Using VASP 6.6.1 with r2SCAN, we computed the net spin moments per atom of 9 crystals that contain lithium. The results are listed in the table. The atomic positions and cell shapes came from an earlier relaxation with PBE+U. The mean atomic mass was not calculated in the runs. It was worked out from the chemical formula.

<table>
<tr><th>crystal</th><th>structure</th><th>net moment per atom (μB)</th><th>mean atomic mass (u)</th></tr>
<tr><td>Li4VAg3O6</td><td>R3</td><td>0.0</td><td>35.59</td></tr>
<tr><td>LiMg6FeO8</td><td>P4/mmm</td><td>0.3</td><td>21.04</td></tr>
<tr><td>CsLiCoF4</td><td>P2_1/c</td><td>0.4</td><td>39.25</td></tr>
<tr><td>Li2MnP2O7</td><td>C2/c</td><td>0.0</td><td>20.23</td></tr>
<tr><td>Li2CoOF3</td><td>C2/m</td><td>0.0</td><td>20.83</td></tr>
<tr><td>Li3MnO3</td><td>P4_2/mnm</td><td>0.0</td><td>17.68</td></tr>
<tr><td>Li2La2Mn3O10</td><td>I4/mmm</td><td>0.5</td><td>36.26</td></tr>
<tr><td>LiTiNiO4</td><td>C2/c</td><td>0.1</td><td>25.36</td></tr>
<tr><td>LiVAs2O7</td><td>P2_1</td><td>0.2</td><td>29.07</td></tr>
</table>

Crystals with a higher mean atomic mass tended to have a larger net spin moment per atom as well. An exception to this was Li4VAg3O6: its mean atomic mass (35.59 u) was higher than that of LiMg6FeO8 (21.04 u), but its net spin moment per atom (0.0 μB) was smaller than that of LiMg6FeO8 (0.3 μB). For Li4VAg3O6 and Li2La2Mn3O10, the mean atomic mass was nearly equal, 35.59 u against 36.26 u, yet the net spin moment per atom differed clearly, 0.0 μB against 0.5 μB. The calculations did not establish whether all of the crystals can be synthesised, and some of them are known only on paper.